## The minimum direct gap and ionisation energy of films with (010) faces compared

The table below lists the minimum direct gap and ionisation energy of 16 films with (010) faces, all calculated with PBEsol in SIESTA 5.4.2. Before these calculations, the structures were relaxed with PBE, a different method.

<table>
<tr><th>crystal</th><th>crystal structure</th><th>film</th><th>minimum direct gap (eV)</th><th>ionisation energy (eV)</th></tr>
<tr><td>GeSnO4(010)</td><td>P2_1/c</td><td>9.4 Å</td><td>1.27</td><td>7.84</td></tr>
<tr><td>YTaO4(010)</td><td>P2/c</td><td>11.1 Å</td><td>4.12</td><td>7.40</td></tr>
<tr><td>HfSnO4(010)</td><td>Cmmm</td><td>13.8 Å</td><td>1.58</td><td>7.24</td></tr>
<tr><td>ZrHfO4(010)</td><td>Pc</td><td>10.6 Å</td><td>3.87</td><td>6.96</td></tr>
<tr><td>Si2N2O(010)</td><td>Cmc2_1</td><td>8.3 Å</td><td>2.94</td><td>6.57</td></tr>
<tr><td>ZrTiS4(010)</td><td>P2_1/m</td><td>7.5 Å</td><td>1.05</td><td>6.34</td></tr>
<tr><td>In2O3(010)</td><td>Pbcn</td><td>11.2 Å</td><td>0.16</td><td>6.30</td></tr>
<tr><td>Ga2S3(010)</td><td>Cc</td><td>6.6 Å</td><td>2.01</td><td>5.98</td></tr>
<tr><td>Al2GaIn2P5(010)</td><td>Cm</td><td>4.0 Å</td><td>2.12</td><td>5.64</td></tr>
<tr><td>Ga3InAs4(010)</td><td>Cm</td><td>8.3 Å</td><td>1.33</td><td>5.11</td></tr>
<tr><td>AlIn4SbP4(010)</td><td>Cm</td><td>8.4 Å</td><td>1.27</td><td>5.09</td></tr>
<tr><td>Si2GeSnC2(010)</td><td>Cm</td><td>3.5 Å</td><td>1.40</td><td>4.95</td></tr>
<tr><td>AlBN2(010)</td><td>Cm</td><td>8.2 Å</td><td>2.14</td><td>4.78</td></tr>
<tr><td>Ba2LaNbO6(010)</td><td>C2/m</td><td>9.2 Å</td><td>2.28</td><td>4.77</td></tr>
<tr><td>Ge2BiSbTe5(010)</td><td>Cm</td><td>6.2 Å</td><td>0.84</td><td>4.68</td></tr>
<tr><td>YScInN3(010)</td><td>Imm2</td><td>9.5 Å</td><td>1.34</td><td>3.77</td></tr>
</table>

Of all the crystals in the table, YTaO4(010) has the largest minimum direct gap, 4.12 eV, and In2O3(010) the smallest, 0.16 eV. Sorting the crystals by minimum direct gap leaves the ionisation energy scattered, so within this table the two are not clearly related.